For 9 crystals of space group Pmm2 that contain palladium, the lattice parameter b, volume per atom, density and formation energy were calculated with LDA in VASP, and the results are collected below.

| crystal | b (Å) | volume per atom (Å³) | density (g/cm³) | formation energy (eV/atom) |
|---|---|---|---|---|
| Ag3Pd3Sn2 | 5.771 | 16.3 | 11.2 | -0.2691 |
| Cu3Pd3Sb2 | 5.719 | 14.7 | 10.6 | -0.2091 |
| Ag5PdSn2 | 5.743 | 17.1 | 10.7 | -0.1278 |
| Zn2PdRu | 4.137 | 13.4 | 10.5 | -0.1128 |
| AuPd3 | 4.581 | 14.8 | 14.4 | 0.0042 |
| Fe3Co4Pd4Pt | 3.675 | 12.2 | 11.6 | 0.0265 |
| Co3Pd | 4.031 | 11.2 | 10.5 | 0.0913 |
| Ni3Pd | 4.084 | 11.3 | 10.4 | 0.0920 |
| Mn3Pd | 3.979 | 11.1 | 10.1 | 0.0939 |

- Crystals with a larger volume per atom tend to have a larger lattice parameter b as well.
- One exception is Fe3Co4Pd4Pt, which has a larger volume per atom than Co3Pd (12.2 Å³ against 11.2 Å³) but a smaller lattice parameter b (3.675 Å against 4.031 Å).
- Among these crystals, Fe3Co4Pd4Pt has the smallest lattice parameter b, 3.675 Å, and Ag3Pd3Sn2 the largest, 5.771 Å.